**Density and lattice parameter a of crystals of space group P6/mmm that contain selenium**

Here are the density and lattice parameter a of 7 crystals of space group P6/mmm that contain selenium, as obtained from PBE calculations with VASP. The mean atomic mass column needs no calculation, since it is fixed by the formula.

```
crystal,mean atomic mass (u),density (g/cm³),a (Å)
WSe3,105.2,5.321,9.60
Cs2Cd3As2Se,104.0,2.787,8.64
Cs2Cd3P2Se,93.0,2.783,8.23
Cs2Cd3SeN2,88.8,3.932,7.00
Cs2Zn3SeN2,71.1,3.803,6.33
Cs2Mn3SeN2,67.2,3.391,6.49
Cs2Mg3SeN2,55.7,2.754,6.63
```

The extremes of the lattice parameter a are WSe3 at 9.60 Å and Cs2Zn3SeN2 at 6.33 Å. There is a tendency for the lattice parameter a to be larger where the mean atomic mass is higher. Cs2Zn3SeN2 and Cs2Mg3SeN2 go against this: the mean atomic mass of Cs2Zn3SeN2 is higher (71.1 u against 55.7 u), yet its lattice parameter a is smaller (6.33 Å against 6.63 Å). The 4 crystals that contain nitrogen have a mean lattice parameter a of 6.61 Å, against 8.82 Å for the rest.